Calculated values of Drude plasma energy, phonon-limited resistivity at 300 K, electron mean free path at 300 K and lattice parameter a for crystals of space group Fmmm that contain silicon

Using the unnamed code, r2SCAN calculations were carried out for 8 crystals of space group Fmmm that contain silicon. The table holds their calculated Drude plasma energy, phonon-limited resistivity at 300 K, electron mean free path at 300 K and lattice parameter a.

| crystal | Drude plasma energy (eV) | resistivity from phonons at 300 K (μΩ cm) | electron mean free path at 300 K (nm) | a (Å) |
|---|---|---|---|---|
| ZrTaSi | 4.0 | 26.87 | 5.8 | 5.1814 |
| HfTaSi | 4.0 | 28.02 | 5.5 | 5.1306 |
| TaNbSi | 3.2 | 40.83 | 4.8 | 5.0724 |
| ZrMoSi | 3.6 | 53.86 | 3.1 | 5.1538 |
| HfMoSi | 3.7 | 51.48 | 3.0 | 5.1047 |
| TiMoSi | 3.6 | 50.65 | 2.7 | 4.9727 |
| NbMoSi | 4.1 | 48.22 | 2.7 | 5.0422 |
| TaMoSi | 3.9 | 61.86 | 2.1 | 5.0119 |

The electron mean free path at 300 K mostly rose with the lattice parameter a across the table. ZrMoSi and HfTaSi went against this tendency. ZrMoSi had the larger lattice parameter a (5.1538 Å against 5.1306 Å), yet its electron mean free path at 300 K (3.1 nm) was shorter than that of HfTaSi (5.5 nm).

Of all entries, ZrTaSi gave the largest lattice parameter a (5.1814 Å) and TiMoSi the smallest (4.9727 Å). Replacing one element by the next in its group did not shift the lattice parameter a the same way each time, as TiMoSi 4.9727 Å, ZrMoSi 5.1538 Å, HfMoSi 5.1047 Å showed.